Calculated elastic constant C44, elastic constant C11, elastic constant C12 and shear modulus of crystals of space group R3c

The table lists the calculated elastic constant C44, elastic constant C11, elastic constant C12 and shear modulus of 8 crystals of space group R3c. All values were obtained with PBEsol in the unnamed plane-wave code.

```
crystal  C44 (GPa)  C11 (GPa)  C12 (GPa)  shear modulus (GPa)
LiTaSe3      15.96       84.6       28.0                   22
LiNbO3       58.57      198.8       60.5                   65
YInO3        57.70      259.2      145.0                   57
ZrCdO3       69.47      294.8      157.1                   67
CdTiO3       54.06      297.6      147.5                   64
MgHfO3       95.58      300.1      122.9                   91
ZnSnO3       71.02      313.6      150.3                   77
TiAlO3       87.13      371.8      195.1                   90
```

Where the elastic constant C44 is higher, the shear modulus is mostly higher too. An exception to this trend is YInO3: its elastic constant C44 is higher than that of CdTiO3 (57.70 GPa vs 54.06 GPa), yet its shear modulus is lower (57 GPa vs 64 GPa). Of the crystals listed, MgHfO3 has the highest shear modulus (91 GPa) and LiTaSe3 the lowest shear modulus (22 GPa).